The table below lists the mean nearest-neighbour distance and band gap of 12 films with (11-20) faces, all calculated with PBEsol in the unnamed plane-wave code.

```
crystal,crystal structure,film,mean nearest-neighbour distance (Å),band gap (eV)
Si3Ge4C(11-20),R3m,5.6 Å,2.2156,0.000
NiS(11-20),R3m,14.1 Å,2.1923,0.000
ZrWC2(11-20),P-6m2,4.6 Å,2.0501,0.000
ZnSnTeSe(11-20),R3m,4.1 Å,2.5487,1.494
Ti2Pt2SiGe(11-20),R3m,4.2 Å,2.4305,0.000
HfB2(11-20),P6/mmm,9.4 Å,1.9998,0.000
TaNb3C4(11-20),R-3m,6.3 Å,2.1154,0.000
VTl2CS(11-20),P-6m2,6.9 Å,2.3578,0.000
InCuO2(11-20),R-3m,6.6 Å,1.8894,0.374
ZrHfC2(11-20),P-6m2,5.0 Å,2.1890,0.000
Ta2BP(11-20),R-3m,5.0 Å,2.2823,0.000
Zr2AuIrSn2(11-20),R3m,9.0 Å,2.6706,0.000
```

Of the crystals in the table, Zr2AuIrSn2(11-20) had the largest mean nearest-neighbour distance (2.6706 Å) and InCuO2(11-20) the smallest mean nearest-neighbour distance (1.8894 Å). Comparing the band gap with the mean nearest-neighbour distance gave no clear pattern for this set.